# Computed shear modulus, mean nearest-neighbour distance and bulk modulus for a set of crystals of space group Imm2

Listed below are 13 crystals of space group Imm2 with their shear modulus, mean nearest-neighbour distance and bulk modulus, as obtained from PET-MAD-S 1.6 calculations in UPET. The column for the mean atomic mass is derived from the chemical formula of each crystal.

| crystal | shear modulus (GPa) | mean nearest-neighbour distance (Å) | bulk modulus (GPa) | mean atomic mass (u) |
|---|---|---|---|---|
| Ti2VCN2 | 153.0 | 2.090 | 266.1 | 31.12 |
| Zr3HfTiN5 | 134.8 | 2.230 | 216.8 | 57.01 |
| ZrSi4C5 | 119.3 | 1.908 | 192.9 | 26.36 |
| V2SeS | 79.5 | 2.425 | 146.8 | 53.23 |
| AlCu2Ag | 44.3 | 2.619 | 119.8 | 65.49 |
| GePb5C4 | 40.2 | 2.358 | 71.0 | 115.67 |
| Al5SbAs2P2 | 39.3 | 2.448 | 68.2 | 46.85 |
| Ga5SbAs2P2 | 41.8 | 2.438 | 65.2 | 68.22 |
| Ga2InSbP2 | 34.2 | 2.445 | 62.1 | 73.00 |
| In5SbAs2P2 | 25.6 | 2.626 | 56.2 | 90.77 |
| Al2GaBi2P | 29.2 | 2.511 | 51.1 | 95.44 |
| Ga2InSb2As | 28.5 | 2.610 | 50.5 | 95.45 |
| ZnCdHgTe3 | 16.2 | 2.749 | 41.4 | 126.86 |

Among the listed crystals, the bulk modulus of Ti2VCN2 is highest and that of ZnCdHgTe3 is lowest, with 266.1 GPa and 41.4 GPa respectively. Crystals with a higher bulk modulus tend to have a higher shear modulus as well. An exception to this tendency is GePb5C4: its bulk modulus is higher than that of Ga5SbAs2P2 (71.0 GPa against 65.2 GPa), yet its shear modulus is lower (40.2 GPa against 41.8 GPa). When the table is divided into the 3 crystals that contain carbon and the rest, mean values of the bulk modulus of 176.7 GPa and 87.8 GPa are found.